Results for point defects in crystals that contain oxygen: maximum gap near the Fermi level, maximum atomic spin moment and distance to the site's neighbours

This table holds calculated maximum gap near the Fermi level, maximum atomic spin moment and distance to the site's neighbours for 9 point defects in crystals that contain oxygen. The calculations were done in VASP at the PBE level.

```json
[
  {"crystal": "LaLuSO2", "crystal structure": "P3m1", "defect": "Sr-doped, +1.5% biaxial strain in the (0001) plane, cell of 35 atoms", "max. gap near the Fermi level (eV)": 2.6, "max. spin moment of an atom (μB)": 0.15, "mean distance to neighbours (Å)": 2.57},
  {"crystal": "ScGa2InO6", "crystal structure": "R3", "defect": "Cd-doped, cell of 40 atoms", "max. gap near the Fermi level (eV)": 2.4, "max. spin moment of an atom (μB)": 0.10, "mean distance to neighbours (Å)": 2.29},
  {"crystal": "LiCdPO4", "crystal structure": "C2", "defect": "Ag-doped, +1.6% biaxial strain in the (110) plane, cell of 35 atoms", "max. gap near the Fermi level (eV)": 2.5, "max. spin moment of an atom (μB)": 0.38, "mean distance to neighbours (Å)": 2.26},
  {"crystal": "ZrO2", "crystal structure": "P4_2/nmc", "defect": "Sb-doped, cell of 24 atoms", "max. gap near the Fermi level (eV)": 1.9, "max. spin moment of an atom (μB)": 0.23, "mean distance to neighbours (Å)": 2.10},
  {"crystal": "CaPtB2O6", "crystal structure": "R-3", "defect": "Sb-doped, cell of 40 atoms", "max. gap near the Fermi level (eV)": 2.0, "max. spin moment of an atom (μB)": 0.16, "mean distance to neighbours (Å)": 2.03},
  {"crystal": "LaLuTa2O8", "crystal structure": "C2", "defect": "Hf-doped, cell of 24 atoms", "max. gap near the Fermi level (eV)": 4.0, "max. spin moment of an atom (μB)": 0.16, "mean distance to neighbours (Å)": 2.02},
  {"crystal": "Zr3HfO8", "crystal structure": "Amm2", "defect": "Nb-doped, cell of 24 atoms", "max. gap near the Fermi level (eV)": 3.3, "max. spin moment of an atom (μB)": 0.73, "mean distance to neighbours (Å)": 2.01},
  {"crystal": "SrTiO3", "crystal structure": "cubic perovskite", "defect": "Cr-doped, cell of 40 atoms", "max. gap near the Fermi level (eV)": 0.9, "max. spin moment of an atom (μB)": 1.84, "mean distance to neighbours (Å)": 1.94},
  {"crystal": "AlGaO3", "crystal structure": "Cm", "defect": "N-doped, cell of 30 atoms", "max. gap near the Fermi level (eV)": 1.5, "max. spin moment of an atom (μB)": 0.55, "mean distance to neighbours (Å)": 1.88}
]
```

No crystal in the table exceeds the distance to the site's neighbours of Sr-doped LaLuSO2, which is 2.57 Å, and none falls below that of N-doped AlGaO3, which is 1.88 Å. In most cases, the crystals with a larger maximum atomic spin moment are those with a smaller distance to the site's neighbours. Compare Ag-doped LiCdPO4 with Hf-doped LaLuTa2O8. The maximum atomic spin moment of Ag-doped LiCdPO4 is larger (0.38 μB against 0.16 μB), while its distance to the site's neighbours is larger (2.26 Å against 2.02 Å), contrary to the tendency.